We calculate the band gap on the k-point mesh and formation energy of 13 crystals of space group Cmcm with PBE+U in VASP 6.6.1, and the table below gives the results. A gap below 0.1 eV counts as zero.

| crystal | gap on the k-point mesh (eV) | formation energy (eV/atom) |
|---|---|---|
| LiGdF4 | 7.20 | -3.992 |
| RbZrNiF7 | 5.13 | -3.398 |
| Ca3Ti2VO9 | 1.31 | -3.275 |
| Zr2NiO5 | 4.09 | -3.181 |
| La3MnSnO8 | 0.61 | -2.957 |
| BaCaV2O6 | 0.40 | -2.864 |
| CrTl2F5 | 3.20 | -2.580 |
| InCoF5 | 2.90 | -2.529 |
| CsKMnO3 | 1.06 | -1.780 |
| MnFe2O5 | 0.40 | -1.697 |
| Rb3CoNiO4 | 1.99 | -1.390 |
| Eu2ErSi4 | 0.00 | -0.447 |
| Eu2Zn5Al | 0.00 | -0.232 |

Sorting the rows by band gap on the k-point mesh shows that the formation energy mostly drops along the way, so a larger band gap on the k-point mesh tends to mean a lower formation energy. Rb3CoNiO4 and BaCaV2O6 go against this tendency: Rb3CoNiO4 has the larger band gap on the k-point mesh (1.99 eV against 0.40 eV), yet its formation energy is higher, -1.390 eV/atom against -2.864 eV/atom.

Averaged over the 4 crystals that contain fluorine, the formation energy is -3.125 eV/atom, against -1.980 eV/atom for the remaining crystals. Of all entries, Eu2Zn5Al shows the highest formation energy (-0.232 eV/atom) and LiGdF4 the lowest formation energy (-3.992 eV/atom).